The values in this table are lattice parameter c and density for 10 crystals of space group P4/nmm that contain nitrogen, calculated in GPAW at the LDA level. The average atomic mass is just a consequence of the composition, so it is not an output of the calculations.

```
crystal   c (Å)  mean atomic mass (u)  density (g/cm³)
TaWN     7.7261                 126.3            17.49
RuWN     8.5919                  99.6            14.91
TaRuN    7.7928                  98.7            14.23
TaMoN    7.6824                  97.0            13.57
ZrTaN    7.7481                  95.4            11.48
TiTaN    8.5608                  80.9            11.05
VRuN     7.6804                  55.3             9.15
ScInN2   9.0368                  46.9             6.77
ScGaN2   8.5040                  35.7             5.85
ScAlN2   8.3488                  25.0             4.31
```

ScInN2 has the largest lattice parameter c, at 9.0368 Å, while VRuN has the smallest, at 7.6804 Å. For these crystals, knowing the density does not help much in guessing the lattice parameter c.